# Table of minimum direct gap, ionisation energy and electron affinity for films that contain antimony

This table holds calculated minimum direct gap, ionisation energy and electron affinity for 15 films that contain antimony. The method is HSE03, the program VASP. The crystal structures come from an earlier relaxation with PBE.

```
crystal            crystal structure                    film  minimum direct gap (eV)  ionisation energy (eV)  electron affinity (eV)
Ba3Cd2Sb4(010)                  C2/m                   4.9 Å                      1.0                     3.5                     2.6
GaSb(110)                zinc blende                  17.6 Å                      0.9                     4.7                     3.9
GaIn2SbAs2(010)                 Imm2                   6.5 Å                      1.0                     4.8                     4.1
InSb(110)                zinc blende                  14.1 Å                      0.8                     4.8                     4.0
In3Sb2As(100)                  I-4m2                   6.9 Å                      1.0                     4.9                     4.2
Ga3Sb2As(100)                   Imm2                   8.6 Å                      1.4                     5.0                     3.8
B2SbP(11-20)                    P3m1                   6.9 Å                      1.4                     5.1                     4.1
Ga2SbP(110)                   Pmn2_1                  10.7 Å                      1.4                     5.1                     3.8
AlIn2Sb2As(11-20)               P3m1                   9.0 Å                      1.3                     5.1                     3.9
AlBSbAs(11-20)                   R3m                   7.8 Å                      1.4                     5.3                     4.2
GaInSb2(11-20)                  P3m1                   4.5 Å                      1.8                     5.4                     3.6
Sb4Te3Se3(010)                  C2/m                   8.3 Å                      1.6                     5.4                     3.9
Al2In2SbP3(11-20)                  –  8 Å, Sb at the surface                      1.9                     5.5                     3.7
AlInSbAs(11-20)                  R3m                   4.4 Å                      2.1                     5.5                     3.5
AlGa2SbP2(11-20)                P3m1                   4.1 Å                      2.3                     5.8                     3.5
```

A larger minimum direct gap tends to go with a higher ionisation energy. Exceptions exist. For Ba3Cd2Sb4(010), the minimum direct gap is 1.0 eV and the ionisation energy 3.5 eV, for InSb(110) they are 0.8 eV and 4.8 eV, so the minimum direct gap of Ba3Cd2Sb4(010) is larger while its ionisation energy is lower. Averaged over the 5 crystals that contain aluminium, the ionisation energy is 5.4 eV, against 4.9 eV for the others.